For 13 crystals that contain nitrogen I calculated the band gaps with PBEsol, using Quantum ESPRESSO 7.5, and collected the results below. Mean atomic mass is listed for reference. It follows from the formula.

| crystal | band gap (eV) | mean atomic mass (u) |
|---|---|---|
| Si3N4 (I-43d) | 3.97 | 20.04 |
| Y4AlGaN6 (R3) | 1.99 | 44.70 |
| GaN (P4_2/mnm) | 1.89 | 41.87 |
| Na2TaNO6 (R32) | 1.31 | 33.69 |
| Al2GaIn2N5 (Cm) | 1.10 | 42.34 |
| Sc5Ga2N7 (C2/m) | 0.59 | 33.02 |
| Y5InN6 (C2/m) | 0.56 | 53.62 |
| Zr3AlMo2N6 (P3m1) | 0.00 | 48.05 |
| HfTi2CrN4 (Pmmm) | 0.00 | 47.78 |
| Nb4VRuN6 (P3m1) | 0.00 | 50.64 |
| In3PN2 (P3m1) | 0.00 | 67.24 |
| ZrMoCN (R3m) | 0.00 | 53.30 |
| TaMoN2 (P-6) | 0.00 | 76.23 |

As a rule, though with exceptions, the band gap is smaller where the mean atomic mass is higher. Y4AlGaN6 and Sc5Ga2N7 go against this. Y4AlGaN6 has the higher mean atomic mass of the two (44.70 u against 33.02 u), yet its band gap is larger: 1.99 eV against 0.59 eV. Mean band gap: 0.00 eV for the 3 crystals that contain molybdenum, 1.14 eV for all others.